Lattice parameter c, c-axis product of resistivity and mean free path and elastic constant C12 in crystals of the NiAs type

The values in the following table are the lattice parameter c, c-axis product of resistivity and mean free path and elastic constant C12 of 8 crystals of the NiAs type. I obtained them from PBEsol calculations carried out in the unnamed code.

```
crystal,c (Å),c-axis product of resistivity and mean free path (×10⁻¹⁶ Ω m²),C12 (GPa)
TiAl,9.20,11.41,98.36
AlAg,8.78,11.10,95.41
ZnCu,8.28,7.57,113.66
PdSb,5.57,10.36,114.59
PtSb,5.47,11.34,121.88
NbC,5.30,5.04,175.89
NiSb,5.07,10.25,105.34
NbCu,4.66,24.78,168.19
```

Where one crystal has a higher elastic constant C12 than another, its lattice parameter c is usually smaller. Compare PdSb and NiSb. Although the elastic constant C12 of PdSb (114.59 GPa) is higher than that of NiSb (105.34 GPa), the lattice parameter c of PdSb (5.57 Å) is larger than that of NiSb (5.07 Å). Of the crystals listed, NbC has the highest elastic constant C12, 175.89 GPa, and AlAg the lowest, 95.41 GPa. ZnCu and PdSb have nearly the same elastic constant C12, 113.66 GPa and 114.59 GPa, but clearly different lattice parameters c: 8.28 Å and 5.57 Å.